Point defects in crystals that contain oxygen, calculated defect formation energy and gap between filled and empty levels

The table lists defect formation energy and gap between filled and empty levels for 13 point defects in crystals that contain oxygen. All values were calculated with PBEsol in GPAW 26.7.0.

| crystal | crystal structure | defect | defect formation energy (eV) | gap between filled and empty levels (eV) |
|---|---|---|---|---|
| SiGeO4 | I4_1md | Si-on-Ge antisite, cell of 48 atoms | -2.94 | 3.025 |
| SnSiO4 | Cmmm | O vacancy (next to 1 Si and 2 Sn), +1.5% biaxial strain in the (001) plane, cell of 23 atoms | 3.68 | 2.168 |
| ZrTi3O8 | Pmm2 | Zr vacancy, cell of 47 atoms | 13.40 | 1.971 |
| K2TaNbO6 | P4/mmm | Nb-on-Ta antisite, cell of 40 atoms | 0.54 | 1.553 |
| Mg2GeSnO6 | R3 | Sn-on-Mg antisite (site 2 of 2), cell of 40 atoms | 5.53 | 1.245 |
| HfGeSn2O8 | Immm | O vacancy (next to 1 Ge and 2 Sn), cell of 23 atoms | 4.02 | 0.753 |
| SrTiO3 | cubic perovskite | H interstitial, cell of 41 atoms | 3.21 | 0.323 |
| MgZn2CdO4 | P3m1 | Cd interstitial, cell of 33 atoms | 2.89 | 0.242 |
| Cu2O | Pn-3m | H interstitial, cell of 25 atoms | 0.82 | 0.000 |
| CaMgC2O6 | R-3 | C vacancy, cell of 39 atoms | 10.18 | 0.000 |
| Mn2BiSbO6 | R3 | Sb-on-Mn antisite (site 2 of 2), cell of 30 atoms | 2.66 | 0.000 |
| Na2SO4 | Cmcm | Na vacancy (4-fold site), cell of 27 atoms | 4.73 | 0.000 |
| WMoO6 | P4mm | O vacancy (next to 1 Mo), cell of 31 atoms | 2.89 | 0.000 |

For these crystals, the defect formation energy and the gap between filled and empty levels appear unrelated. Of all crystals listed, the Zr vacancy in ZrTi3O8 has the highest defect formation energy (13.40 eV) and the Si-on-Ge antisite in SiGeO4 the lowest (-2.94 eV). Each defect is neutral. Its energy assumes that atoms are exchanged with the pure elements.